Calculated maximum shift of a host atom and defect formation energy of boron interstitials

Below are the maximum shift of a host atom and defect formation energy of 12 boron interstitials, each obtained from a PBEsol calculation in VASP 6.6.1.

| crystal | crystal structure | defect | max. shift of a host atom (Å) | defect formation energy (eV) |
|---|---|---|---|---|
| Al4CuRu | P4/mmm | B interstitial, cell of 25 atoms | 0.190 | 0.2 |
| Ni | fcc | B interstitial, cell of 28 atoms | 0.126 | 0.3 |
| NbP2 | C2/m | B interstitial, cell of 37 atoms | 0.271 | 1.6 |
| TaAs | WC type | B interstitial, cell of 37 atoms | 0.175 | 2.1 |
| YB2C2 | P4/mbm | B interstitial, cell of 41 atoms | 0.130 | 2.3 |
| MoB4 | Immm | B interstitial, cell of 26 atoms | 0.787 | 2.8 |
| K3Ta2NbB2O12 | Amm2 | B interstitial, cell of 41 atoms | 0.689 | 3.0 |
| CoSi | P2_13 | B interstitial, cell of 33 atoms | 0.301 | 3.2 |
| YNiBi | half-Heusler | B interstitial, cell of 25 atoms | 0.100 | 3.5 |
| HfTiN2 | P-6m2 | B interstitial, cell of 37 atoms | 0.577 | 4.4 |
| TaNbN2 | P-6m2 | B interstitial, cell of 37 atoms | 0.076 | 5.0 |
| HfB2 | P6/mmm | B interstitial, cell of 25 atoms | 0.701 | 8.6 |

The defect formation energy and the maximum shift of a host atom show no consistent connection here. The B interstitial in Al4CuRu sits at the bottom in defect formation energy with 0.2 eV. The B interstitial in HfB2 sits at the top with 8.6 eV.